Exercise: comparing ionisation energy and minimum direct gap across films with (010) faces that contain bromine

In this exercise we look at 8 films with (010) faces that contain bromine. For each one, the ionisation energy and minimum direct gap were calculated with HSE06, using VASP. All crystal structures were first relaxed with PBEsol, and the calculations were then done on those structures.

```
crystal,crystal structure,film,ionisation energy (eV),minimum direct gap (eV)
SiGe3Br(010),–,"13 Å, H-capped, Br at the surface",5.755,0.946
In2IBr(010),Amm2,11.6 Å,5.148,2.062
InBr(010),Cmcm,6.0 Å,5.290,3.067
CdBiBrO2(010),P2_1/m,8.4 Å,7.065,4.060
LiAg2Br3(010),Cmmm,8.4 Å,5.777,4.203
Sr2Ca2H7Br(010),–,"14 Å, Br at the surface",6.470,4.375
CsPbBr3(010),Pnma,6.8 Å,6.528,4.377
Sr2BrCl3(010),–,"13 Å, Br at the surface",8.030,5.870
```

Now compare minimum direct gap with ionisation energy. On the whole, the crystals with a larger minimum direct gap are also the ones whose ionisation energy is higher. An exception appears with Sr2Ca2H7Br(010) and CdBiBrO2(010). Although Sr2Ca2H7Br(010) has the larger minimum direct gap (4.375 eV against 4.060 eV), its ionisation energy of 6.470 eV is lower than the 7.065 eV of CdBiBrO2(010). Of all the crystals listed, Sr2BrCl3(010) has the largest minimum direct gap, 5.870 eV, while SiGe3Br(010) has the smallest, 0.946 eV.